### Band gap, lattice parameter a and lattice parameter b of crystals of space group Pm that contain phosphorus

For each of 7 crystals of space group Pm that contain phosphorus, the table shows the band gap, lattice parameter a and lattice parameter b. These figures were computed with LDA, using VASP 6.6.1.

| crystal | band gap (eV) | a (Å) | b (Å) |
|---|---|---|---|
| AlInBiP | 0.000 | 7.426 | 4.258 |
| Zr4As5P3 | 0.000 | 6.614 | 3.583 |
| Zr4Bi5P3 | 0.000 | 6.833 | 3.663 |
| GaIn5As5P | 0.000 | 7.271 | 4.191 |
| Zr4Sb5P3 | 0.000 | 6.982 | 3.723 |
| Al2In8Sb3AsP6 | 0.000 | 7.258 | 4.231 |
| B2AsP | 1.010 | 5.664 | 3.270 |

AlInBiP has the largest lattice parameter b in the table, 4.258 Å. The smallest lattice parameter b belongs to B2AsP, at 3.270 Å. Where the lattice parameter a is larger, the lattice parameter b is mostly larger too. Not every crystal fits. GaIn5As5P has the larger lattice parameter a (7.271 Å, against 7.258 Å for Al2In8Sb3AsP6) but the smaller lattice parameter b (4.191 Å, against 4.231 Å).

These are calculated crystals, and the calculations do not show that all of them can be made. Some have never existed outside of paper.